### Films with (11-20) faces that contain carbon, surface energy, mean nearest-neighbour distance and work function

Below are surface energy, mean nearest-neighbour distance and work function for 7 films with (11-20) faces that contain carbon. The values were computed with LDA, using Quantum ESPRESSO.

\begin{tabular}{lrrrrr}
\hline
crystal & crystal structure & film & surface energy (J/m²) & mean nearest-neighbour distance (Å) & work function (eV) \\
\hline
TaNbC2(11-20) & R-3m & 7.8 Å & 3.797 & 2.1280 & 4.2 \\
Zr2AlC(11-20) & P6\_3/mmc & 8.2 Å & 2.252 & 2.2940 & 3.2 \\
TiVCN(11-20) & R3m & 4.4 Å & 3.483 & 1.9718 & 4.3 \\
SiC(11-20) & R-3m & 4.6 Å & 2.616 & 1.6302 & 4.5 \\
TiWCN(11-20) & P3m1 & 4.3 Å & 3.583 & 2.0126 & 4.3 \\
Ti2CN(11-20) & R-3m & 7.5 Å & 3.705 & 2.0286 & 3.9 \\
HfMoCN(11-20) & P3m1 & 4.4 Å & 3.152 & 2.0564 & 4.1 \\
\hline
\end{tabular}

Mean nearest-neighbour distance ranges from 1.6302 Å for SiC(11-20) to 2.2940 Å for Zr2AlC(11-20). The table shows a tendency toward a smaller mean nearest-neighbour distance in crystals with a larger work function. Against the tendency: work function 4.2 eV for TaNbC2(11-20) and 3.9 eV for Ti2CN(11-20), mean nearest-neighbour distance 2.1280 Å and 2.0286 Å. The mean nearest-neighbour distance of TaNbC2(11-20) is thus larger despite its larger work function.